## Density and volume per atom for a set of crystals that contain magnesium

The following 16 crystals that contain magnesium were calculated with PET-OMAD-S in UPET 0.3.1, and the table gives their density and volume per atom. The column of mean atomic mass is included for reference and is determined by composition alone.

```
crystal               density (g/cm³)  mean atomic mass (u)  volume per atom (Å³)
MgZn3Cd2Se3S3 (P31m)             4.66                    65                 23.10
Mg4SbBr2N (I-4m2)                3.93                    49                 20.77
MgCd5As4 (P-42m)                 5.86                    89                 25.10
MgCuS2 (C2/m)                    3.70                    38                 17.04
MgZn3O4 (I-42m)                  4.99                    36                 11.83
Mg2Pt3O8 (P6_3mc)                8.59                    59                 11.33
MgO (NiAs type)                  3.50                    20                  9.55
Mg2CdWO6 (Imm2)                  4.95                    44                 14.78
MgZnW2O8 (P2)                    7.39                    49                 10.95
LiMg2Tl (Heusler)                5.26                    65                 20.52
Mg3NF3 (Pm-3m)                   3.18                    21                 10.72
MgMoN2 (P6_3/mmc)                6.43                    37                  9.57
MgCd4Ag5 (P4/mmm)                9.35                   101                 17.99
Mg3ZnTe4 (P-43m)                 4.21                    81                 31.95
Mg4TeSe2S (Cm)                   3.22                    52                 26.76
MgBe7 (P-6m2)                    1.89                    11                  9.60
```

There is a tendency for the volume per atom to be larger in crystals whose mean atomic mass is higher, with some exceptions. MgCd4Ag5 and Mg4TeSe2S do not follow this tendency. MgCd4Ag5 has the higher mean atomic mass (101 u against 52 u), but its volume per atom (17.99 Å³) is smaller than that of Mg4TeSe2S (26.76 Å³). The largest volume per atom in the table belongs to Mg3ZnTe4 (31.95 Å³), the smallest to MgO (9.55 Å³).